### Crystals of the WC type: mean nearest-neighbour distance, Fermi velocity and lattice parameter c

We calculated mean nearest-neighbour distance, Fermi velocity and lattice parameter c for 10 crystals of the WC type with TPSS, using VASP. The table gives the results. Mean atomic masses are taken from the formulas, not from the calculations.

```
crystal  mean nearest-neighbour distance (Å)  mean atomic mass (u)  mean Fermi velocity (×10⁵ m/s)  c (Å)
AlAg                                    2.79                    67                          10.118   4.45
TiN                                     2.15                    31                           2.739   2.70
MoN                                     2.19                    55                           6.261   2.87
PbSb                                    3.39                   164                          10.974   5.84
InN                                     2.38                    64                           3.949   2.94
InP                                     2.80                    73                           8.350   3.45
WN                                      2.21                    99                           7.032   2.93
CrN                                     2.02                    33                           3.303   2.60
PbAs                                    3.28                   141                           9.211   5.32
PbBi                                    3.46                   208                          11.250   5.98
```

In most cases, the lattice parameter c increases as the mean nearest-neighbour distance does. Against this tendency, InP has a larger mean nearest-neighbour distance than AlAg (2.80 Å against 2.79 Å) and still a smaller lattice parameter c (3.45 Å against 4.45 Å).

PbBi has the largest mean nearest-neighbour distance in the table, 3.46 Å. The smallest mean nearest-neighbour distance, 2.02 Å, belongs to CrN. Along CrN 2.02 Å, MoN 2.19 Å, WN 2.21 Å, where only one element changes down its group, the mean nearest-neighbour distance rises at each step.